The table lists the lattice parameter a and density of 12 crystals of space group I4mm. We calculate all values with HSE06 in VASP. Calculations of this kind leave open whether each of these crystals can be synthesised. Some of them exist only as computed structures.

| crystal | a (Å) | density (g/cm³) |
|---|---|---|
| Ti2SnPbO6 | 5.37 | 6.4 |
| Ca2Pb2BiSbS | 5.10 | 6.3 |
| W3MoO12 | 7.47 | 6.3 |
| Ba4BiPO | 5.17 | 5.5 |
| BaCa2PbBiSbS | 5.23 | 5.4 |
| Sr4Cu4Se2SOF4 | 5.61 | 5.4 |
| Ba2Ca2BiSbS | 5.27 | 4.7 |
| Ba4BiPSe | 5.89 | 4.7 |
| Ba4BiPS | 5.74 | 4.7 |
| Ba2Ca2BiAsS | 5.21 | 4.6 |
| Ba2Ca2BiPS | 5.18 | 4.4 |
| Cs2NiBrCl5 | 7.47 | 3.4 |

We find no clear trend linking the lattice parameter a to the density across these crystals. Ca2Pb2BiSbS and Ba2Ca2BiPS show that a similar lattice parameter a (5.10 Å, 5.18 Å) does not imply a similar density (6.3 g/cm³, 4.4 g/cm³). In the series Ba2Ca2BiPS 5.18 Å, Ba2Ca2BiAsS 5.21 Å, Ba2Ca2BiSbS 5.27 Å, one element moves down its group of the periodic table, and the lattice parameter a increases with every step.